### Current results on elastic constant C44, formation energy and elastic constant C11 for crystals of space group P-3m1

The table below lists the elastic constant C44, formation energy and elastic constant C11 I have calculated so far for 9 crystals of space group P-3m1, using PET-OMAD-S in UPET. Mean atomic masses follow from the formulas alone. They are not output of the calculations.

| crystal | C44 (GPa) | mean atomic mass (u) | formation energy (eV/atom) | C11 (GPa) |
|---|---|---|---|---|
| Si2C | 60.01 | 22.7 | 1.02 | 161 |
| MgCu2N2 | 68.86 | 35.9 | 0.14 | 217 |
| Al2CuAu | 52.79 | 78.6 | -0.21 | 105 |
| Ge6SeS5 | 60.90 | 56.3 | -0.27 | 117 |
| SrHg2As2 | 10.22 | 127.7 | -0.45 | 95 |
| Mg3As2 | 26.21 | 44.6 | -0.61 | 97 |
| HfMo3N4 | 231.69 | 65.3 | -0.81 | 482 |
| ZrHf2C3 | 178.93 | 80.7 | -0.98 | 421 |
| Sc3Ge2Cl | 27.08 | 52.6 | -1.01 | 81 |

The elastic constant C44 ranges from 10.22 GPa for SrHg2As2 to 231.69 GPa for HfMo3N4. As far as I can see, the elastic constant C44 tends to follow the elastic constant C11: where the elastic constant C11 is higher, the elastic constant C44 is usually higher too. The trend fails for Si2C and Ge6SeS5. Si2C leads in elastic constant C11, 161 GPa to 117 GPa, and yet its elastic constant C44 of 60.01 GPa is lower than the 60.90 GPa of Ge6SeS5.